In this example, the unnamed code and r2SCAN+rVV10 were used to calculate the Poisson's ratio and band gap for 18 crystals that contain oxygen, and the results are collected in the table below.

\begin{tabular}{lrrr}
\hline
crystal & structure & Poisson's ratio & band gap (eV) \\
\hline
Ca4SnPbO8 & P2/m & 0.281 & 2.51 \\
Sc2O3 & R-3c & 0.299 & 4.76 \\
Ca4Sb2O & I4/mmm & 0.221 & 1.23 \\
SrBiSbO6 & P312 & 0.298 & 2.29 \\
MgH2O2 & P-3m1 & 0.200 & 5.25 \\
Cs2AgAuO2 & Fmmm & 0.335 & 1.66 \\
AlInO3 & cubic perovskite & 0.284 & 0.00 \\
YSc2AlO6 & R3 & 0.308 & 4.96 \\
MgCoO3 & R-3 & 0.288 & 0.00 \\
LaBiTe2O & P4/nmm & 0.344 & 0.68 \\
AlInCu2O4 & P-3m1 & 0.354 & 1.03 \\
SrSb2O6 & P-31m & 0.290 & 3.73 \\
MgGeO3 & R-3 & 0.260 & 4.89 \\
Cs4Ag3AuO4 & Fmm2 & 0.335 & 1.72 \\
HfGeSn2O8 & Pm & 0.383 & 2.36 \\
Ca4P2O & I4/mmm & 0.208 & 1.58 \\
PbSb2O6 & R3 & 0.230 & 1.71 \\
InAgO2 & R-3m & 0.394 & 0.72 \\
\hline
\end{tabular}

Among these crystals, InAgO2 has the highest Poisson's ratio (0.394). The lowest value, 0.200, is found for MgH2O2. A first guess might be that Poisson's ratio and band gap go together, but in this table they show no clear relation.